Sheets that contain scandium: interlayer binding energy and mean nearest-neighbour distance

The table lists the interlayer binding energy and mean nearest-neighbour distance of 8 sheets that contain scandium, calculated with PBE+D3(BJ) in VASP 6.6.1.

| crystal | form | binding energy of the two layers (J/m²) | mean nearest-neighbour distance (Å) |
|---|---|---|---|
| ScGaS3 | parallel, S over Ga | 0.342 | 2.34 |
| Sc2CdSe4 | parallel, Se over Se | 0.193 | 2.55 |
| ScGeSbSe4 | turned 180°, Se over Se | 0.265 | 2.67 |
| ScInTe2S | turned 180°, S over In | 0.352 | 2.76 |
| Sc2Te2Se | parallel, Te over Se | 0.272 | 2.77 |
| ScSbTeSe2 | parallel, Te over a deeper Se | 0.424 | 2.80 |
| ScSbTe2Se | turned 180°, Se over a deeper Te | 0.387 | 2.85 |
| ScSbTe3 | parallel, Te over Sb | 0.389 | 2.92 |

ScSbTe3 has the largest mean nearest-neighbour distance in the table, 2.92 Å, and ScGaS3 the smallest, 2.34 Å. On the whole, the mean nearest-neighbour distance is larger where the interlayer binding energy is higher. The tendency does not hold for ScGaS3 and ScGeSbSe4: ScGaS3 has the higher interlayer binding energy, 0.342 J/m² against 0.265 J/m², but a smaller mean nearest-neighbour distance, 2.34 Å against 2.67 Å.